**Table of Debye temperature and elastic constant C12 for crystals that contain zinc**

This table covers 8 crystals that contain zinc. For each it gives Debye temperature and elastic constant C12, as calculated with MACE-MPA-0 using MACE.

```
crystal    structure  elastic Debye temperature (K)  C12 (GPa)
ZnSiO3           R3c                            777      181.1
TiZnN2         I-42d                            494      125.4
ScZn2PN4         I-4                            557      119.6
Zn2CdO3         P3m1                            314       86.6
Zn2SeO          P3m1                            227       71.0
Mg2ZnHgO4       P4mm                            355       49.1
ZnAlSbSe         R3m                            246       33.6
Li2ZnSnS4        I-4                            300       25.7
```

The Debye temperature ranges from 227 K for Zn2SeO to 777 K for ZnSiO3. Crystals with a higher Debye temperature mostly have a higher elastic constant C12 too. One exception is Li2ZnSnS4 against Zn2SeO. Li2ZnSnS4 has the higher Debye temperature (300 K against 227 K), but its elastic constant C12 is lower: 25.7 GPa against 71.0 GPa.